Calculated band gap, density and formation energy of crystals of space group I-4 that contain selenium

Calculated values of band gap, density and formation energy are reported here for 19 crystals of space group I-4 that contain selenium. They were obtained with GPAW 26.7.0 at the PBEsol level.

```
crystal      band gap (eV)  density (g/cm³)  formation energy (eV/atom)
AlAu2BSe4            0.286            7.308                     -0.1862
GaCuHg2Se4           0.000            7.033                     -0.3460
Cu2HgSnSe4           0.000            6.521                     -0.2621
CdAgAuSiSe4          0.000            6.335                     -0.2516
In2HgSe4             0.530            6.291                     -0.4495
ZnHgSnSe4            0.651            6.206                     -0.3830
Cu2GePbSe4           0.000            6.050                     -0.1805
Ag2GePbSe4           0.389            6.035                     -0.1719
GaCu2BSe4            0.892            5.693                     -0.2872
GaInCu2Se4           0.000            5.689                     -0.4348
AlInCu2Se4           0.267            5.342                     -0.5028
CaMgTe2Se8           0.000            5.147                     -0.2929
LiIn2CuSe4           0.456            5.135                     -0.6217
CaIn2Se4             1.452            4.985                     -0.8671
ZrSnSe4              0.823            4.833                     -0.5807
ZnAl2Se4             2.192            4.386                     -0.7930
CaMgInAgSe4          1.182            4.378                     -0.9026
Li2CdSiSe4           2.360            4.071                     -0.7957
CaAl2Se4             2.868            3.846                     -1.1377
```

Across the table, the formation energy is highest for Ag2GePbSe4 (-0.1719 eV/atom) and lowest for CaAl2Se4 (-1.1377 eV/atom). There is a broad tendency for the formation energy to increase with the density: entries with a higher density mostly show a higher formation energy. A comparison of GaCuHg2Se4 and Ag2GePbSe4 runs against this tendency. GaCuHg2Se4 has the higher density of the two (7.033 g/cm³ against 6.035 g/cm³), while its formation energy (-0.3460 eV/atom) is lower than that of Ag2GePbSe4 (-0.1719 eV/atom). Another such case involves In2HgSe4 and GaCu2BSe4. Here In2HgSe4 has the higher density (6.291 g/cm³ versus 5.693 g/cm³), whereas its formation energy (-0.4495 eV/atom) is lower than that of GaCu2BSe4 (-0.2872 eV/atom). Of the crystals listed, 4 contain calcium. Their formation energy averages -0.8001 eV/atom, whereas the remaining crystals average -0.4164 eV/atom. The band gaps reported here, obtained with PBEsol, are likely to be somewhat smaller than the measured values.